Sodium-doped crystals: change in volume per atom and density of states near the Fermi level

For 6 sodium-doped crystals I give here the change in volume per atom and density of states near the Fermi level. The values come from my own calculations with PBEsol, run in the unnamed code.

```
crystal     crystal structure                                                               defect  change in volume (%)  DOS within 0.4 eV of the Fermi level (states/eV per atom)
AuSn                NiAs type                                           Na-doped, cell of 32 atoms                -0.183                                                       0.34
Zr2Hf3Sn                 Pmm2                                           Na-doped, cell of 24 atoms                -0.032                                                       0.95
ZrHf3Mo2N6                 R3                                           Na-doped, cell of 48 atoms                 0.112                                                       0.44
WSi2                   I4/mmm                                           Na-doped, cell of 48 atoms                 0.923                                                       0.14
ZrV2                 I4_1/amd  Na-doped, +2.4% biaxial strain in the (001) plane, cell of 24 atoms                 2.212                                                       1.53
Ge                    diamond                                           Na-doped, cell of 32 atoms                 2.406                                                       0.20
```

Sorting the crystals by density of states near the Fermi level brings no clear order into their change in volume per atom. The largest change in volume per atom in the table belongs to Na-doped Ge (2.406 %), the smallest to Na-doped AuSn (-0.183 %).